For 6 crystals of the NiAs type, the Fermi velocity and net spin moment per atom were calculated with LDA (VWN) using FLEUR MaX-R8.1, and the results are collected below. Lattice parameters and atomic positions were fixed at the values from a PBEsol relaxation. Unlike the calculated columns, the mean atomic mass comes from the formula.

```
crystal,mean Fermi velocity (×10⁵ m/s),mean atomic mass (u),net moment per atom (μB)
MnBi,5.2,132.0,1.7
CrSb,4.1,86.9,1.3
MnAs,3.2,64.9,1.1
CrAs,3.1,63.5,1.1
FeAs,3.2,65.4,0.4
MnTe,3.0,91.3,0.0
```

Values of Fermi velocity range from 3.0 ×10⁵ m/s for MnTe to 5.2 ×10⁵ m/s for MnBi. Across the table, a higher Fermi velocity and a larger net spin moment per atom generally occur together. Exceptions exist. One is FeAs, whose Fermi velocity of 3.2 ×10⁵ m/s is higher than the 3.1 ×10⁵ m/s of CrAs, while its net spin moment per atom of 0.4 μB is smaller than the 1.1 μB of CrAs. A mean Fermi velocity of 3.2 ×10⁵ m/s holds for the 3 crystals that contain arsenic, compared with 4.1 ×10⁵ m/s for the remaining ones.